# Crystals that contain phosphorus: band gaps

We calculated the band gaps of 13 crystals that contain phosphorus with PBE. The calculations were run in GPAW 26.7.0. The results are in the table. The relaxation of the structures was done beforehand, with PBEsol. The mean atomic mass is not a calculated result. It follows from the formula.

| crystal | structure | mean atomic mass (u) | band gap (eV) |
|---|---|---|---|
| Ru2AsP | Pmn2_1 | 77.0 | 0.000 |
| Na3PS4 | I-43m | 28.5 | 2.221 |
| Ga3In3Sb2P4 | P3m1 | 76.8 | 0.000 |
| Ga3In5Sb4P4 | Pm | 87.1 | 0.000 |
| RbTiCuPN | Pmm2 | 48.4 | 0.440 |
| Ga6SbAs2P3 | Cm | 65.2 | 0.361 |
| CsW2P2 | I4/mmm | 112.5 | 0.000 |
| ZnCd5Bi2P2 | Cmmm | 110.7 | 0.000 |
| AlBP2 | P1 | 24.9 | 0.721 |
| AlGaSbP | R3m | 62.4 | 0.419 |
| AlGa4InP6 | Cm | 50.5 | 1.361 |
| Al4SbAs2P | Cm | 51.3 | 0.898 |
| Al2Ga2Sb3P | Amm2 | 73.7 | 0.207 |

In most cases, a higher mean atomic mass goes with a smaller band gap. There may be exceptions. Compare AlGa4InP6 with AlBP2. The mean atomic mass is higher for AlGa4InP6 (50.5 u) than for AlBP2 (24.9 u). But the band gap of AlGa4InP6 (1.361 eV) is larger than that of AlBP2 (0.721 eV).